The density of states near the Fermi level and work function of films with (101) faces that contain molybdenum

The 10 films with (101) faces that contain molybdenum in the following table are characterised by their density of states near the Fermi level and work function, each value being the result of a calculation with PBEsol in Quantum ESPRESSO.

| crystal | crystal structure | film | DOS within 0.2 eV of the Fermi level (states/eV per atom) | work function (eV) |
|---|---|---|---|---|
| ScGa4Mo2(101) | I4/mmm | 8.2 Å | 0.54 | 4.67 |
| CoNiMo2(101) | – | 8 Å, Ni at the surface | 0.89 | 4.96 |
| CoIrMo2(101) | – | 8 Å, Ir at the surface | 1.02 | 5.32 |
| Co2Ni3Mo5(101) | – | 11 Å, Co at the surface | 1.05 | 5.11 |
| Ni3Pt2Mo5(101) | – | 11 Å, Pt at the surface | 1.05 | 5.16 |
| NiMo(101) | P4/mmm | 6.4 Å | 1.05 | 5.04 |
| CoRhMo2(101) | – | 8 Å, Rh at the surface | 1.09 | 5.23 |
| Ni3Ag2Mo5(101) | – | 11 Å, Ag at the surface | 1.12 | 5.19 |
| CoMo(101) | – | 8 Å, Co at the surface | 1.26 | 5.07 |
| NiMo2(101) | I4/mcm | 3.7 Å | 1.31 | 4.56 |

If one sets the work function against the density of states near the Fermi level, no consistent pattern emerges for these crystals. Averaged over the 5 crystals that contain cobalt, the work function comes to 5.14 eV, compared with 4.92 eV for the remainder. The largest work function in the table belongs to CoIrMo2(101) and the smallest to NiMo2(101), the two values being 5.32 eV and 4.56 eV.